The following table gives calculated values for 8 crystals that contain oxygen: the density, band gap and volume per atom, obtained with PBEsol+D3(BJ) in SIESTA. The mean atomic mass in the table is fixed by the formula of each crystal, so no calculation is needed for it.

```json
[
  {"crystal": "Sr6SnPbO2 (Fm-3m)", "density (g/cm³)": 5.727, "band gap (eV)": 0.0, "mean atomic mass (u)": 88.36, "volume per atom (Å³)": 25.622},
  {"crystal": "Ca8Bi4SO (Cmmm)", "density (g/cm³)": 5.301, "band gap (eV)": 0.8, "mean atomic mass (u)": 86.04, "volume per atom (Å³)": 26.954},
  {"crystal": "Ca4Bi2O (I4/mmm)", "density (g/cm³)": 5.703, "band gap (eV)": 0.7, "mean atomic mass (u)": 84.90, "volume per atom (Å³)": 24.717},
  {"crystal": "ZnSnO3 (R-3)", "density (g/cm³)": 6.792, "band gap (eV)": 1.3, "mean atomic mass (u)": 46.42, "volume per atom (Å³)": 11.348},
  {"crystal": "Ca3As2O8 (R-3m)", "density (g/cm³)": 4.152, "band gap (eV)": 3.7, "mean atomic mass (u)": 30.62, "volume per atom (Å³)": 12.245},
  {"crystal": "MgGeO3 (R-3c)", "density (g/cm³)": 4.522, "band gap (eV)": 2.3, "mean atomic mass (u)": 28.99, "volume per atom (Å³)": 10.644},
  {"crystal": "SiGeN2O (Cm)", "density (g/cm³)": 3.867, "band gap (eV)": 3.6, "mean atomic mass (u)": 28.95, "volume per atom (Å³)": 12.431},
  {"crystal": "CaCdS2O8 (Amm2)", "density (g/cm³)": 3.934, "band gap (eV)": 3.5, "mean atomic mass (u)": 28.72, "volume per atom (Å³)": 12.121}
]
```

Crystals with a larger band gap tend to have a lower mean atomic mass, though not without exception. Not every pair follows the tendency. Ca3As2O8 has the larger band gap (3.7 eV, compared with 3.5 eV for CaCdS2O8), yet its mean atomic mass is higher (30.62 u, compared with 28.72 u). The largest band gap belongs to Ca3As2O8, at 3.7 eV. The smallest band gap belongs to Sr6SnPbO2, at 0.0 eV.